For 14 films with (110) faces that contain tellurium, minimum direct gap, electron affinity and ionisation energy were calculated with HSE06, using VASP 6.6.1. The table gives the results. Structures come from an earlier relaxation with PBE.

| crystal | crystal structure | film | minimum direct gap (eV) | electron affinity (eV) | ionisation energy (eV) |
|---|---|---|---|---|---|
| BaTe(110) | rock salt | 12.5 Å | 1.9 | 2.37 | 4.324 |
| MgTe(110) | zinc blende | 6.9 Å | 3.1 | 3.17 | 6.244 |
| Ba2Te3(110) | I4_1md | 7.0 Å | 1.4 | 3.21 | 4.586 |
| ZnTe(110) | zinc blende | 10.9 Å | 2.5 | 3.22 | 5.722 |
| Zn3TeSe2(110) | – | 12 Å, Te at the surface | 2.3 | 3.40 | 5.670 |
| Sn4PbTe5(110) | I4/mmm | 12.9 Å | 1.0 | 3.42 | 4.383 |
| HfSiTe4(110) | Cmc2_1 | 3.8 Å | 2.2 | 3.44 | 5.594 |
| Ga2Ag2TeS3(110) | – | 8 Å, Te at the surface | 2.6 | 3.54 | 6.159 |
| LiInTe2(110) | I-42d | 4.6 Å | 2.5 | 3.64 | 6.085 |
| GaCuTe2(110) | I-42d | 8.6 Å | 1.8 | 3.67 | 5.340 |
| CdTe(110) | zinc blende | 9.3 Å | 2.1 | 3.70 | 5.824 |
| Si7Te2S12(110) | – | 14 Å, Te at the surface | 2.5 | 3.89 | 6.388 |
| AlCuTe2(110) | I-42d | 10.8 Å | 2.1 | 3.98 | 5.670 |
| HgTe(110) | zinc blende | 11.8 Å | 0.9 | 4.45 | 5.348 |

Of all entries, MgTe(110) shows the largest minimum direct gap (3.1 eV) and HgTe(110) the smallest (0.9 eV). As a rule, where the ionisation energy is higher, the minimum direct gap is larger too. The tendency does not always hold. For HgTe(110), the ionisation energy is higher than for BaTe(110) (5.348 eV against 4.324 eV), and still its minimum direct gap is smaller (0.9 eV against 1.9 eV). The same break shows for CdTe(110) against Zn3TeSe2(110). With the higher ionisation energy, 5.824 eV against 5.670 eV, CdTe(110) still has a minimum direct gap that is smaller, 2.1 eV against 2.3 eV.